Calculated densities of states near the Fermi level in crystals of four elements

Here 20 crystals of four elements are listed with densities of states near the Fermi level. These values were calculated in CP2K with PBE. Unlike the other columns, the mean atomic mass follows directly from the formula.

```
crystal,structure,mean atomic mass (u),DOS within 0.2 eV of the Fermi level (states/eV per atom)
Ni2Pt2IrSi4,P3m1,90,0.44
GaInSbP,P3m1,84,0.16
GaInSbN,P3m1,80,0.22
HfNbPb2O6,Pmm2,78,0.36
TaVMoC2,R3m,70,0.66
Al5Cu3AgAu,Cm,63,0.22
BaZnCd2O4,P4/mmm,61,0.10
AlNiBi2O6,P4/mmm,60,0.10
ZrHfTiS6,P3m1,57,0.34
Ba2NbAsO6,P4/mmm,54,0.06
HfCr2CN2,P3m1,54,0.47
ZrTi2WN4,P-3m1,53,0.57
CoNiIrSi6,I4mm,53,0.29
CoPdRuSi6,I4mm,48,0.41
Ti3V3Si2Ge,P-62m,47,0.98
TiNbAlC,P-3m1,45,0.31
Na3Cu3AsN,Pmmm,44,0.21
KYNb2O6,P4/mmm,41,0.30
SrCaCu2O4,P4/mmm,40,0.18
Ti4Al2CN,P-3m1,34,0.45
```

No clear link between the density of states near the Fermi level and the mean atomic mass appears in these data.